# The density, degree of spin polarisation near the Fermi level and mean nearest-neighbour distance of crystals that contain oxygen

Here are 17 crystals that contain oxygen, each with its density, degree of spin polarisation near the Fermi level and mean nearest-neighbour distance. None of these numbers is measured. They come from rev-vdW-DF2 calculations that I ran in VASP.

```
crystal           density (g/cm³)  degree of spin polarisation (%)  mean nearest-neighbour distance (Å)
NiO2 (Fmmm)                 3.995                             14.1                               1.7787
NiO (rock salt)             6.930                             18.6                               2.0762
Ni2SCl2O (Pmm2)             3.901                             30.1                               2.1433
BiFeO3 (P4mm)               7.774                             30.7                               1.9926
TiBiO3 (P4mm)               7.834                             31.3                               2.0129
NbFeSe2O2 (P2/m)            5.785                             33.2                               2.1591
AlFeCl2O2 (Pmm2)            3.337                             33.7                               2.0410
CoRuSb2O6 (P4mm)            6.453                             39.5                               1.9893
TaRuPb2O6 (Pmm2)           10.089                             45.3                               2.0977
FeClO (Pmmn)                3.782                             45.5                               2.0458
Co2SeI2O (Pmm2)             6.294                             55.5                               2.3906
Cr2Ge2O5 (P-3m1)            5.235                             66.1                               2.0565
VO2 (P4_2/mnm)              4.661                             89.5                               1.9216
Cr2TeCl2O (Pmm2)            3.945                             90.7                               2.2411
Cr2SeI2O (Pmm2)             5.282                             96.9                               2.3939
Cr2SnPbO6 (P4mm)            6.828                            100.0                               1.9361
Cr2GePbO6 (P4mm)            6.377                            100.0                               1.9117
```

Knowing the mean nearest-neighbour distance of a crystal in this table does not help much in guessing its degree of spin polarisation near the Fermi level. Whether each of these crystals can be made is not something these calculations reveal, and some of them are known only on paper.